**Computed distance to the site's neighbours and change in volume per atom of iodine-doped crystals**

The table below lists distance to the site's neighbours and change in volume per atom for 11 iodine-doped crystals. These are calculated values, obtained with PBE+D3(BJ) using VASP.

```json
[
  {"crystal": "IrTe2", "crystal structure": "CdI2 type", "defect": "I-doped, cell of 27 atoms", "mean distance to neighbours (Å)": 2.69, "change in volume (%)": 0.51},
  {"crystal": "BiSbTe3", "crystal structure": "R-3m", "defect": "I-doped, cell of 30 atoms", "mean distance to neighbours (Å)": 3.22, "change in volume (%)": 1.02},
  {"crystal": "WMoSe4", "crystal structure": "P-6m2", "defect": "I-doped, cell of 24 atoms", "mean distance to neighbours (Å)": 2.76, "change in volume (%)": 1.04},
  {"crystal": "BiSb3Te5Se", "crystal structure": "R3m", "defect": "I-doped, cell of 40 atoms", "mean distance to neighbours (Å)": 3.20, "change in volume (%)": 1.52},
  {"crystal": "In2SeS", "crystal structure": "P-6m2", "defect": "I-doped, cell of 32 atoms", "mean distance to neighbours (Å)": 3.00, "change in volume (%)": 1.68},
  {"crystal": "WSeS", "crystal structure": "P-3m1", "defect": "I-doped, cell of 24 atoms", "mean distance to neighbours (Å)": 2.78, "change in volume (%)": 1.70},
  {"crystal": "WMoSeS3", "crystal structure": "P3m1", "defect": "I-doped, cell of 24 atoms", "mean distance to neighbours (Å)": 2.77, "change in volume (%)": 1.78},
  {"crystal": "Sn4Se7S", "crystal structure": "P3m1", "defect": "I-doped, cell of 36 atoms", "mean distance to neighbours (Å)": 3.08, "change in volume (%)": 2.34},
  {"crystal": "WMoS4", "crystal structure": "P-6m2", "defect": "I-doped, cell of 24 atoms", "mean distance to neighbours (Å)": 2.78, "change in volume (%)": 2.84},
  {"crystal": "HfSeS", "crystal structure": "P-3m1", "defect": "I-doped, cell of 24 atoms", "mean distance to neighbours (Å)": 2.93, "change in volume (%)": 2.89},
  {"crystal": "SnSeS", "crystal structure": "P2_1/m", "defect": "I-doped, cell of 24 atoms", "mean distance to neighbours (Å)": 3.05, "change in volume (%)": 2.92}
]
```

At the top end of the change in volume per atom column sits I-doped SnSeS with 2.92 %. At the bottom end sits I-doped IrTe2 with 0.51 %. For these crystals, knowing the change in volume per atom does not help much in guessing the distance to the site's neighbours. Among the crystals, 7 contain sulfur. Their average change in volume per atom is 2.31 %, against 1.02 % for the rest of the table.